Data brief: electron affinity, mean nearest-neighbour distance, ionisation energy and minimum direct gap of films with (10-10) faces

This brief covers 17 films with (10-10) faces. Their electron affinity, mean nearest-neighbour distance, ionisation energy and minimum direct gap were calculated with PBEsol, run in Quantum ESPRESSO.

| crystal | crystal structure | film | electron affinity (eV) | mean nearest-neighbour distance (Å) | ionisation energy (eV) | minimum direct gap (eV) |
|---|---|---|---|---|---|---|
| BaCa2F6(10-10) | P-3m1 | 14.0 Å | 1.122 | 2.31 | 6.8 | 5.798 |
| BeO(10-10) | wurtzite | 7.0 Å | 1.444 | 1.57 | 7.1 | 5.680 |
| ZrHfC2(10-10) | R-3m | 3.8 Å | 3.248 | 2.16 | 3.6 | 0.491 |
| Sc2InN3(10-10) | P-3m1 | 11.2 Å | 3.415 | 2.12 | 3.7 | 0.387 |
| Sc2GaN3(10-10) | P-3m1 | 8.1 Å | 3.433 | 2.02 | 4.2 | 0.944 |
| ZnTe(10-10) | wurtzite | 11.1 Å | 3.452 | 2.58 | 5.1 | 1.695 |
| Al4As3P(10-10) | – | 14 Å, P at the surface | 3.991 | 2.40 | 5.5 | 1.629 |
| MgZnO2(10-10) | R-3m | 3.5 Å | 4.005 | 1.98 | 5.5 | 1.504 |
| CdPbS2(10-10) | R-3m | 5.8 Å | 4.008 | 2.56 | 5.1 | 1.121 |
| Zn2SeS(10-10) | P6_3mc | 16.8 Å | 4.028 | 2.32 | 5.5 | 1.496 |
| InAs(10-10) | wurtzite | 7.4 Å | 4.123 | 2.60 | 4.9 | 0.797 |
| Pb6Te5Se(10-10) | P-3m1 | 7.8 Å | 4.148 | 2.99 | 4.7 | 0.571 |
| Sn3Se2S(10-10) | P-3m1 | 7.2 Å | 4.351 | 2.71 | 5.0 | 0.756 |
| VInC2(10-10) | P6_3mc | 5.9 Å | 4.664 | 1.97 | 4.9 | 0.535 |
| GaInCu2O4(10-10) | P-3m1 | 13.6 Å | 4.673 | 1.89 | 5.0 | 0.717 |
| Ti2InN3(10-10) | P-3m1 | 5.3 Å | 4.686 | 1.88 | 5.6 | 1.139 |
| HgS(10-10) | wurtzite | 10.8 Å | 5.078 | 2.48 | 5.5 | 0.406 |

BaCa2F6(10-10) has the largest minimum direct gap (5.798 eV), while Sc2InN3(10-10) has the smallest minimum direct gap (0.387 eV). The ionisation energy and the minimum direct gap broadly move together: crystals with a higher ionisation energy generally have a larger minimum direct gap. For HgS(10-10) and Sc2GaN3(10-10) the order is different: HgS(10-10) has the higher ionisation energy (5.5 eV versus 4.2 eV), while its minimum direct gap (0.406 eV) is smaller than that of Sc2GaN3(10-10) (0.944 eV).